### Table of maximum atomic spin moments for crystals that contain oxygen

This table records the maximum atomic spin moments calculated for 6 crystals that contain oxygen. The unnamed code was used with PBEsol+U throughout. The mean atomic mass was obtained from the formula of each crystal, not from the calculations.

```
crystal     structure  mean atomic mass (u)  max. spin moment of an atom (μB)
VPb2BiO6       P4/mmm                    77                              0.80
ScFeBi2O6      P4/mmm                    61                              2.06
PrO2         fluorite                    58                              1.50
HfTiTaNbO8        P-1                    52                              0.73
Hf2TiNbO8        C2/m                    52                              0.70
La2AlFeO6       Fm-3m                    46                              3.90
```

The mean atomic mass and the maximum atomic spin moment appeared unrelated across the table.